Listed are 9 point defects in crystals that contain carbon and their defect formation energy, density of states near the Fermi level and maximum shift of a host atom. The calculations used PBEsol and were carried out in Quantum ESPRESSO.

```json
[
  {"crystal": "Zr3CN", "crystal structure": "R3c", "defect": "C vacancy, cell of 29 atoms", "defect formation energy (eV)": 1.67, "DOS within 0.4 eV of the Fermi level (states/eV per atom)": 0.6, "max. shift of a host atom (Å)": 0.08},
  {"crystal": "TiNbAlC", "crystal structure": "P-3m1", "defect": "Ti vacancy, cell of 31 atoms", "defect formation energy (eV)": 6.04, "DOS within 0.4 eV of the Fermi level (states/eV per atom)": 0.6, "max. shift of a host atom (Å)": 0.08},
  {"crystal": "Nb2VCN2", "crystal structure": "I4/mmm", "defect": "Nb-on-V antisite, cell of 30 atoms", "defect formation energy (eV)": -0.25, "DOS within 0.4 eV of the Fermi level (states/eV per atom)": 0.5, "max. shift of a host atom (Å)": 0.07},
  {"crystal": "VC", "crystal structure": "rock salt", "defect": "H interstitial, cell of 33 atoms", "defect formation energy (eV)": 1.49, "DOS within 0.4 eV of the Fermi level (states/eV per atom)": 0.5, "max. shift of a host atom (Å)": 0.15},
  {"crystal": "Zr2SeC", "crystal structure": "R-3m", "defect": "Se-on-C antisite, cell of 28 atoms", "defect formation energy (eV)": 1.11, "DOS within 0.4 eV of the Fermi level (states/eV per atom)": 0.4, "max. shift of a host atom (Å)": 0.25},
  {"crystal": "Ta2Mo2CN3", "crystal structure": "P3m1", "defect": "N vacancy (site 1 of 3), cell of 31 atoms", "defect formation energy (eV)": 2.78, "DOS within 0.4 eV of the Fermi level (states/eV per atom)": 0.4, "max. shift of a host atom (Å)": 0.08},
  {"crystal": "TaC", "crystal structure": "rock salt", "defect": "Ta vacancy, cell of 31 atoms", "defect formation energy (eV)": 3.19, "DOS within 0.4 eV of the Fermi level (states/eV per atom)": 0.3, "max. shift of a host atom (Å)": 0.06},
  {"crystal": "Ti2CN", "crystal structure": "R-3m", "defect": "Ti vacancy (next to 6 C), cell of 31 atoms", "defect formation energy (eV)": 8.18, "DOS within 0.4 eV of the Fermi level (states/eV per atom)": 0.3, "max. shift of a host atom (Å)": 0.06},
  {"crystal": "Ti4C3N", "crystal structure": "Pm-3m", "defect": "Ti vacancy (next to 6 C), cell of 31 atoms", "defect formation energy (eV)": 8.38, "DOS within 0.4 eV of the Fermi level (states/eV per atom)": 0.3, "max. shift of a host atom (Å)": 0.04}
]
```

- As a rule here, the maximum shift of a host atom is smaller in crystals whose defect formation energy is higher.
- The C vacancy in Zr3CN and the Nb-on-V antisite in Nb2VCN2 go against this. Although the C vacancy in Zr3CN has the higher defect formation energy of the two (1.67 eV and -0.25 eV), its maximum shift of a host atom of 0.08 Å is larger than the 0.07 Å of the Nb-on-V antisite in Nb2VCN2.
- At one end of the defect formation energy column stands the Ti vacancy in Ti4C3N with 8.38 eV. At the other end stands the Nb-on-V antisite in Nb2VCN2 with -0.25 eV.
- Taken as a group, the 3 crystals that contain titanium have a mean defect formation energy of 7.53 eV. The remaining crystals have a mean of 1.67 eV.

Defect energies are for neutral defects, with atoms exchanged with the pure elements.